# Crystals of space group I-4, with calculated band gap, maximum zone-centre phonon frequency without LO shift and static permittivity

Each row of the table is one of 8 crystals of space group I-4, and the columns give its band gap, maximum zone-centre phonon frequency without LO shift and static permittivity. The numbers were calculated in the unnamed plane-wave code with r2SCAN.

| crystal | band gap (eV) | max. phonon at Γ, no LO shift (cm⁻¹) | static relative permittivity |
|---|---|---|---|
| AlGaTe5 | 1.52 | 326 | 20.3 |
| Si4GeC5 | 1.81 | 858 | 10.0 |
| GeSnSe4 | 1.86 | 282 | 9.6 |
| ZnAl2Se4 | 2.87 | 378 | 8.3 |
| LuYV2O8 | 3.06 | 845 | 15.8 |
| GaPO4 | 5.57 | 1063 | 4.5 |
| AlPO4 | 6.50 | 1117 | 3.7 |
| BPO4 | 8.26 | 1128 | 4.8 |

Across the table, a higher static permittivity tends to go with a smaller band gap. Compare LuYV2O8 with GeSnSe4. Although LuYV2O8 has the higher static permittivity (15.8, against 9.6), its band gap of 3.06 eV is larger than the 1.86 eV of GeSnSe4. Averaging the static permittivity over the 3 crystals that contain phosphorus gives 4.3. The same average over the other crystals gives 12.8.